Screening of crystals of space group I-43m by formation energy, minimum direct gap and mean nearest-neighbour distance

This table brings together the formation energy, minimum direct gap and mean nearest-neighbour distance of 6 crystals of space group I-43m. The numbers come from calculations with r2SCAN in VASP 6.6.1. Mean atomic masses are included for reference. They come from the formulas, not from the calculations.

```
crystal   formation energy (eV/atom)  mean atomic mass (u)  minimum direct gap (eV)  mean nearest-neighbour distance (Å)
Na3SbO4                      -1.6681                  31.8                      3.1                                 2.10
Na3NbS4                      -1.3026                  36.3                      2.1                                 2.52
Na3SbS4                      -0.9460                  39.9                      2.4                                 2.57
Na3AsS4                      -0.9372                  34.0                      2.0                                 2.44
Na3SbSe4                     -0.8858                  63.3                      1.4                                 2.71
Li3SbS4                      -0.8570                  33.9                      2.3                                 2.51
```

Crystals with a higher mean atomic mass mostly have a larger mean nearest-neighbour distance as well, though the trend is not strict. Not every crystal fits, though. Na3AsS4 has a mean atomic mass of 34.0 u against 33.9 u for Li3SbS4, but its mean nearest-neighbour distance, at 2.44 Å, is smaller than the 2.51 Å of Li3SbS4. At the top of the range, the mean nearest-neighbour distance of Na3SbSe4 is largest, at 2.71 Å. At the bottom sits Na3SbO4, with 2.10 Å. A clean group trend shows up in Na3SbO4 2.10 Å, Na3SbS4 2.57 Å, Na3SbSe4 2.71 Å. As one element moves down its group, the mean nearest-neighbour distance goes up each time.